Crystals with the zinc-blende structure: band gaps

The table below covers 10 crystals with the zinc-blende structure. The band gaps in it were calculated with PBE, using GPAW 26.7.0. Before these calculations, the crystal structures had already been relaxed with LDA. The mean atomic mass column is just worked out from the formula of each crystal.

```
crystal  mean atomic mass (u)  band gap (eV)
GaN                        42           2.00
MgO                        20           3.82
InSb                      118           0.00
ZnS                        49           2.38
CdSe                       96           0.70
GaP                        50           1.61
InP                        73           0.79
ZrN                        53           0.00
CdO                        64           0.00
BiSb                      165           0.00
```

A crystal with a higher mean atomic mass here usually has a smaller band gap, though it isn't a strict rule. Not every crystal fits, though. CdSe has a mean atomic mass of 96 u against 53 u for ZrN, but its band gap, at 0.70 eV, is larger than the 0.00 eV of ZrN.